The numbers below are calculated, not measured. They give band gap, lattice parameter a and effective hole mass for 6 crystals of space group P3m1 that contain phosphorus, from TPSS runs in VASP.

```
crystal,band gap (eV),a (Å),hole mass (mₑ)
GaBPN,0.49,3.1995,0.4
Al2Ga3InP6,1.08,3.9198,0.4
Al3As2P,1.46,3.9838,0.3
Al2InAsP2,1.45,4.0354,0.3
Ga3InP4,0.94,3.9435,0.3
B6Sb5P,0.50,3.6510,0.2
```

The lattice parameter a ranges from 3.1995 Å for GaBPN to 4.0354 Å for Al2InAsP2. If you sort by lattice parameter a, the band gap mostly rises along with it. A larger lattice parameter a tends to mean a larger band gap.

Al2InAsP2 and Al3As2P go against this. Al2InAsP2 has the larger lattice parameter a of the two (4.0354 Å against 3.9838 Å), but its band gap is smaller: 1.45 eV against 1.46 eV. The 3 crystals that contain aluminium have a mean lattice parameter a of 3.9797 Å. The others average 3.5980 Å.